**Mean nearest-neighbour distance, maximum atomic spin moment and density for a set of crystals that contain titanium**

For 11 crystals that contain titanium, mean nearest-neighbour distance, maximum atomic spin moment and density were calculated with PBE using Quantum ESPRESSO. The results are given below.

```
crystal             mean nearest-neighbour distance (Å)  max. spin moment of an atom (μB)  density (g/cm³)
TiFeNiPt (Pmmm)                                   2.633                              2.21             11.2
TiCrSe2 (P-3m1)                                   2.623                              3.35              5.9
TiNbCN (P3m1)                                     2.208                              0.11              6.4
La2TiVO6 (P4/mmm)                                 2.121                              1.22              6.4
La2ScTiO6 (I4/m)                                  2.115                              0.45              6.0
Ti2Nb3VN6 (Cm)                                    2.100                              0.30              7.0
BaTi3O6 (P4/mmm)                                  2.089                              1.04              5.1
SrCaTiFeO6 (F-43m)                                2.051                              1.57              4.8
CaTi4O8 (R-3m)                                    2.035                              0.36              3.5
TiMnZnO4 (Imma)                                   2.012                              3.84              4.8
TiVO4 (Imm2)                                      1.915                              0.80              4.0
```

Crystals with a larger mean nearest-neighbour distance tend to have a higher density as well. Compared with Ti2Nb3VN6, TiCrSe2 has a larger mean nearest-neighbour distance (2.623 Å against 2.100 Å) but a lower density (5.9 g/cm³ against 7.0 g/cm³), contrary to the tendency.